# Table of mean nearest-neighbour distance and minimum direct gap for films that contain indium

The table below lists the mean nearest-neighbour distance and minimum direct gap of 9 films that contain indium, all calculated with PBEsol in Quantum ESPRESSO.

```json
[
  {"crystal": "Mg4InSb(11-20)", "crystal structure": "R-3m", "film": "4.8 Å", "mean nearest-neighbour distance (Å)": 2.82, "minimum direct gap (eV)": 0.5},
  {"crystal": "InAuTe2(11-20)", "crystal structure": "R3m", "film": "4.5 Å", "mean nearest-neighbour distance (Å)": 2.70, "minimum direct gap (eV)": 1.4},
  {"crystal": "In3SbP2(11-20)", "crystal structure": "P3m1", "film": "6.5 Å", "mean nearest-neighbour distance (Å)": 2.58, "minimum direct gap (eV)": 0.6},
  {"crystal": "GaInSbAs(11-20)", "crystal structure": "R3m", "film": "6.5 Å", "mean nearest-neighbour distance (Å)": 2.54, "minimum direct gap (eV)": 0.5},
  {"crystal": "In4AsP2N(11-20)", "crystal structure": "R3m", "film": "10.1 Å", "mean nearest-neighbour distance (Å)": 2.39, "minimum direct gap (eV)": 0.5},
  {"crystal": "Ga3InAs2P2(010)", "crystal structure": "Cm", "film": "8.0 Å", "mean nearest-neighbour distance (Å)": 2.39, "minimum direct gap (eV)": 1.4},
  {"crystal": "ScInN2(010)", "crystal structure": "Pmmn", "film": "9.1 Å", "mean nearest-neighbour distance (Å)": 2.23, "minimum direct gap (eV)": 1.9},
  {"crystal": "VInC2(10-10)", "crystal structure": "P6_3mc", "film": "5.9 Å", "mean nearest-neighbour distance (Å)": 1.97, "minimum direct gap (eV)": 0.5},
  {"crystal": "AlInCu2O4(010)", "crystal structure": "C2/m", "film": "6.1 Å", "mean nearest-neighbour distance (Å)": 1.86, "minimum direct gap (eV)": 0.5}
]
```

Mg4InSb(11-20) shows the largest mean nearest-neighbour distance in this set, 2.82 Å, and AlInCu2O4(010) the smallest, 1.86 Å. We could not find any clear connection between the minimum direct gap and the mean nearest-neighbour distance in these crystals.